Below are calculated values for 6 crystals of space group Pca2_1 that contain oxygen. The table gives the density, lattice parameter c and effective electron mass, computed with PBEsol in VASP.

```
crystal	density (g/cm³)	c (Å)	electron mass (mₑ)
SnPbO3	8.400	5.3559	0.58
LiGeNO	4.174	4.9887	0.39
NaGeNO	4.000	5.0368	0.33
LiSnNO	4.992	5.3400	0.27
MgSnO3	5.771	5.3615	0.25
ZnSnO3	6.933	5.2620	0.15
```

As a tendency, the lattice parameter c is larger in crystals whose density is higher. SnPbO3 and MgSnO3 break the tendency. With 8.400 g/cm³, SnPbO3 has a higher density than MgSnO3, which has 5.771 g/cm³. Yet the lattice parameter c of SnPbO3, 5.3559 Å, is smaller than that of MgSnO3, 5.3615 Å. SnPbO3 has the highest density in the table, 8.400 g/cm³. NaGeNO has the lowest, 4.000 g/cm³. Of the crystals in the table, 3 contain nitrogen. They average 4.389 g/cm³ in density. The remaining crystals average 7.035 g/cm³.